## Net spin moment per atom and density of states near the Fermi level computed for crystals of space group P4mm

For 19 crystals of space group P4mm, the net spin moment per atom and density of states near the Fermi level given below were obtained from rev-vdW-DF2 calculations performed with VASP 6.6.1. Only the mean atomic mass is taken directly from the formula rather than from the calculations.

```
crystal       net moment per atom (μB)  mean atomic mass (u)  DOS within 0.2 eV of the Fermi level (states/eV per atom)
Fe2TeSe                            0.9                 79.57                                                       0.78
Mn2TeSe                            0.7                 79.11                                                       0.68
Fe2AsI                             1.1                 78.38                                                       0.61
Cr2TeSe                            0.2                 77.64                                                       0.77
CoIrBi2O6                          0.2                 76.51                                                       0.56
HfNbCr2N2                          0.0                 67.23                                                       0.42
Mg2Mn2Te2SeS                       1.2                 65.59                                                       0.29
CoNiBi2O6                          0.1                 63.16                                                       0.46
TiBiO3                             0.1                 60.97                                                       0.47
Fe2PBr                             1.1                 55.64                                                       0.68
Cr2SnPbO6                          0.4                 52.59                                                       0.40
CoRuSb2O6                          0.3                 49.95                                                       0.60
CoIrAs2O6                          0.2                 49.70                                                       0.51
CdCuGe2O4                          0.1                 48.15                                                       0.25
Cr2GePbO6                          0.4                 47.98                                                       0.41
Sc2CoIrO6                          0.0                 43.71                                                       0.37
Cr2SiPbO6                          0.4                 43.53                                                       0.37
MnGeO2                             0.9                 39.89                                                       0.32
MnZnO2                             0.9                 38.08                                                       0.25
```

Replacing one element by the next member of its group does not shift the density of states near the Fermi level in a single direction: Cr2SiPbO6 0.37 states/eV per atom, Cr2GePbO6 0.41 states/eV per atom, Cr2SnPbO6 0.40 states/eV per atom. For most of the crystals, a higher density of states near the Fermi level goes together with a higher mean atomic mass. An exception is CoIrAs2O6: its density of states near the Fermi level (0.51 states/eV per atom) is higher than that of Mg2Mn2Te2SeS (0.29 states/eV per atom), yet its mean atomic mass (49.70 u) is lower than that of Mg2Mn2Te2SeS (65.59 u). The mean density of states near the Fermi level is 0.69 states/eV per atom for the 3 crystals that contain iron and 0.45 states/eV per atom for the rest of the set.